Longitudinal speed of sound and Poisson's ratio across crystals of space group C2/m

This table covers 11 crystals of space group C2/m. Its columns give the longitudinal speed of sound and Poisson's ratio, computed with PET-OMat-S using UPET.

```
crystal	longitudinal speed of sound (km/s)	Poisson's ratio
Cr6C5	8.073	0.22
Hf2TiVO8	7.082	0.29
Ti2Ta3C5	7.046	0.24
Ta3NbN4	6.613	0.28
Nb4C3N2	6.575	0.24
ZrTa4C5	6.537	0.24
Na2HfCoO4	5.445	0.25
Co4Ir	4.996	0.25
ZnNi3Pt2	4.629	0.34
Ga2Ni3Sn2	4.294	0.30
AuPd3Sn4	3.421	0.40
```

In the table, Cr6C5 has the highest longitudinal speed of sound. That value is 8.073 km/s. At the other end sits AuPd3Sn4, with 3.421 km/s. Now compare the Poisson's ratio with the longitudinal speed of sound. Crystals whose Poisson's ratio is higher mostly have a lower longitudinal speed of sound. This is a tendency, not a strict rule. Hf2TiVO8 and ZrTa4C5 break the pattern. The Poisson's ratio of Hf2TiVO8 is higher: 0.29 against 0.24. But its longitudinal speed of sound is higher: 7.082 km/s against 6.537 km/s.